Minimum direct gap and volume per atom of crystals that contain potassium

Below are minimum direct gap and volume per atom for 12 crystals that contain potassium. The values come from LDA calculations run in VASP. Mean atomic masses come from the formulas, not from the calculations. Some of these crystals exist only on paper. Calculations like these cannot tell which of them can be made.

```
crystal          structure  minimum direct gap (eV)  volume per atom (Å³)  mean atomic mass (u)
K2Te              P6_3/mmc                    1.492                34.170                  68.6
KLaHf2O6            P4/mmm                    3.535                13.273                  63.1
KLaHf2O6              Pmm2                    3.610                13.312                  63.1
K2Se              P6_3/mmc                    1.724                28.699                  52.4
KGe3P3              Pmc2_1                    1.351                23.965                  50.0
KLiTaNbO6               R3                    2.772                11.863                  41.6
K2TiCl6              Fm-3m                    1.897                23.214                  37.6
K3P               P6_3/mmc                    0.389                32.066                  37.1
K2S               P6_3/mmc                    2.251                25.847                  36.8
K2O           antifluorite                    2.650                19.857                  31.4
KF               rock salt                    6.328                17.262                  29.0
K2Li8TaNbO10            P1                    4.162                10.319                  25.8
```

- KF has the largest minimum direct gap in the table, 6.328 eV. K3P has the smallest, 0.389 eV.
- As a rule, where the volume per atom is larger, the minimum direct gap is smaller.
- KF and KLiTaNbO6 go against this. KF has the larger volume per atom (17.262 Å³ against 11.863 Å³), yet its minimum direct gap is larger: 6.328 eV against 2.772 eV.
- Likewise, K2Se does not follow the rule when set against KGe3P3. Its volume per atom is larger (28.699 Å³ against 23.965 Å³), but its minimum direct gap is larger (1.724 eV against 1.351 eV).
- Only one element changes in the series K2S 2.251 eV, K2Se 1.724 eV, K2Te 1.492 eV. The minimum direct gap falls at every step down the group.